**Calculated minimum optical phonon frequency, volume per atom, density and maximum zone-centre phonon frequency without LO shift of crystals that contain sulfur**

This table holds calculated values for 10 crystals that contain sulfur. It gives their minimum optical phonon frequency, volume per atom, density and maximum zone-centre phonon frequency without LO shift. SevenNet-0+D3(BJ) in SevenNet was used.

```
crystal,structure,min. optical phonon at Γ (cm⁻¹),volume per atom (Å³),density (g/cm³),"max. phonon at Γ, no LO shift (cm⁻¹)"
InSbTe2S,R3m,33.87,27.82,6.253,207
Sn3Se5S,P3m1,17.38,24.32,5.941,263
HfSn3SeS7,P3m1,16.53,22.42,5.173,332
ZnAl2Se2S2,Cmm2,84.80,21.83,3.710,410
TiSnS4,P3m1,28.34,20.54,3.973,340
HfTiS4,P2/m,82.89,19.67,4.990,339
Th2SN2,I4/mmm,69.49,19.54,8.907,592
ZnAl2S4,spinel,113.80,17.70,3.318,440
Ge4SN4O,Cm,96.21,14.46,4.530,835
Ti2SO,Imm2,88.82,12.18,4.902,421
```

The maximum zone-centre phonon frequency without LO shift and the volume per atom tend to move in opposite directions. A higher maximum zone-centre phonon frequency without LO shift mostly goes with a smaller volume per atom. Compare ZnAl2Se2S2 and HfTiS4. ZnAl2Se2S2 has a higher maximum zone-centre phonon frequency without LO shift, 410 cm⁻¹ against 339 cm⁻¹. Yet its volume per atom is larger, 21.83 Å³ against 19.67 Å³. The largest value of the volume per atom is 27.82 Å³, for InSbTe2S. The smallest is 12.18 Å³, for Ti2SO.